Values of distance to the site's neighbours and change in volume per atom were computed with SevenNet-0 in SevenNet for 9 point defects in crystals that contain silicon. They are listed below.

| crystal | crystal structure | defect | mean distance to neighbours (Å) | change in volume (%) |
|---|---|---|---|---|
| Si7C | R3 | Sb-doped, cell of 32 atoms | 2.2045 | 3.2 |
| TiSiO4 | C2 | 12.5% N | 1.7743 | 2.9 |
| SiC | wurtzite | P-doped, cell of 48 atoms | 2.2068 | 2.4 |
| SiGe2C | R3m | Sb-doped, cell of 28 atoms | 2.2389 | 2.0 |
| Si5Ge2C3 | C2 | 20% Al | 2.0841 | 1.8 |
| Si4SnC5 | P3m1 | B-doped, cell of 30 atoms | 2.0463 | 0.9 |
| Si3Sn | P3m1 | Bi-doped, cell of 36 atoms | 2.6732 | 0.7 |
| Hf3Si2 | P4/mbm | 2.78% Nb | 2.7462 | -0.3 |
| TiNbSi2 | Immm | 10% As, +0.5% biaxial strain in the (001) plane | 2.9127 | -1.2 |

- The distance to the site's neighbours ranges from 1.7743 Å for TiSiO4 with 12.5% N to 2.9127 Å for TiNbSi2 with 10% As.
- There is a tendency for the change in volume per atom to be smaller in crystals whose distance to the site's neighbours is larger.
- The trend is broken by P-doped SiC and B-doped Si4SnC5. With 2.2068 Å, P-doped SiC has a larger distance to the site's neighbours than B-doped Si4SnC5 with 2.0463 Å, but the change in volume per atom of P-doped SiC (2.4 %) is larger than that of B-doped Si4SnC5 (0.9 %).
- The mean distance to the site's neighbours is 2.1561 Å for the 5 crystals that contain carbon and 2.5266 Å for all other crystals in the table.